**A computational survey of effective hole mass, effective electron mass and band gap in crystals of three elements**

For 9 crystals of three elements, the table lists the effective hole mass, effective electron mass and band gap as computed with PBE. I ran all calculations in VASP.

| crystal | structure | hole mass (mₑ) | electron mass (mₑ) | band gap (eV) |
|---|---|---|---|---|
| Ti5SiN8 | F-43m | 0.62 | 0.26 | 0.421 |
| RbGeI3 | P2_1/m | 1.01 | 0.59 | 2.335 |
| Al5GaAs6 | Pmm2 | 0.20 | 0.11 | 1.413 |
| Hf2Sn3O10 | Cmmm | 1.73 | 0.32 | 2.188 |
| Ag3PS3 | R3c | 0.67 | 0.48 | 1.333 |
| Si3Sb4O12 | I-43d | 2.03 | 1.42 | 3.960 |
| ZnCO3 | R-3c | 1.76 | 0.65 | 3.557 |
| ZrSi5C6 | R3 | 1.11 | 0.49 | 1.117 |
| Sb2Te2S | P2_1/m | 0.19 | 0.17 | 0.358 |

Si3Sb4O12 shows the largest band gap in the table, 3.960 eV, while Sb2Te2S shows the smallest, 0.358 eV. A larger effective hole mass mostly goes along with a larger band gap in this set. An exception is found for ZrSi5C6 and Al5GaAs6: the effective hole mass of ZrSi5C6 is larger (1.11 mₑ against 0.20 mₑ), yet its band gap is smaller (1.117 eV against 1.413 eV).